## Calculated energy above the bulk and minimum direct gap of sheets that contain oxygen

Using VASP 6.6.1 with PBE+D3(BJ), I calculated the energy above the bulk and minimum direct gap of 17 sheets that contain oxygen, and these are the values.

| crystal | form | energy above the bulk (J/m²) | minimum direct gap (eV) |
|---|---|---|---|
| LiPH2O2 | 2 layers | 0.23 | 5.4 |
| TiZnCl2O2 | 2 layers | 0.25 | 1.7 |
| AlOF | 2 layers | 0.30 | 5.6 |
| LuScBr2O2 | 2 layers | 0.34 | 3.2 |
| AgNO2 | 2 layers | 0.34 | 1.7 |
| ZnWO4 | 2 layers | 0.37 | 3.6 |
| MgPbO2 | 4 layers | 0.39 | 1.6 |
| Li4I2O | 3 layers | 0.41 | 4.6 |
| TaVO5 | 2 layers | 0.42 | 2.1 |
| PtO2 | single layer | 0.45 | 2.1 |
| TaNbMo2O11 | single layer | 0.47 | 2.5 |
| Ta2Mo2O11 | single layer | 0.47 | 2.7 |
| WO2 | 2 layers | 0.50 | 1.7 |
| CaCdH4O4 | 3 layers | 0.50 | 2.8 |
| CaH2O2 | 4 layers | 0.51 | 3.7 |
| NaBH4O4 | 2 layers | 0.58 | 4.7 |
| AlGaO3 | single layer | 0.70 | 2.2 |

The largest minimum direct gap I found is that of AlOF (5.6 eV). The smallest minimum direct gap is that of MgPbO2 (1.6 eV). The minimum direct gap and the energy above the bulk do not appear to be related in any clear way here. Taking the 4 crystals that contain hydrogen separately, I get a mean minimum direct gap of 4.2 eV. The other crystals average 2.7 eV.